This table covers 6 crystals of space group Cmm2. For each, it gives the lattice parameter b, band gap and lattice parameter a. We calculated them with r2SCAN+D3(BJ) in GPAW.

```
crystal      b (Å)  band gap (eV)  a (Å)
AlGa3As2P2   7.852          1.625  7.854
ZnCdB4H16    8.119          4.358  8.140
ZnCd3Se2S2   8.302          1.390  8.238
MgCdB4H16    8.304          5.108  8.193
MgCd3Se2S2   8.382          1.769  8.364
Na3LiBr2Cl2  8.891          4.974  8.600
```

In this table, the lattice parameter a of Na3LiBr2Cl2 is the largest, at 8.600 Å. That of AlGa3As2P2 is the smallest, at 7.854 Å. Crystals with a larger lattice parameter a mostly have a larger lattice parameter b as well. ZnCd3Se2S2 and MgCdB4H16 break the pattern. The lattice parameter a is 8.238 Å for ZnCd3Se2S2 and 8.193 Å for MgCdB4H16. The lattice parameter b is 8.302 Å for ZnCd3Se2S2 and 8.304 Å for MgCdB4H16, so that of ZnCd3Se2S2 is smaller.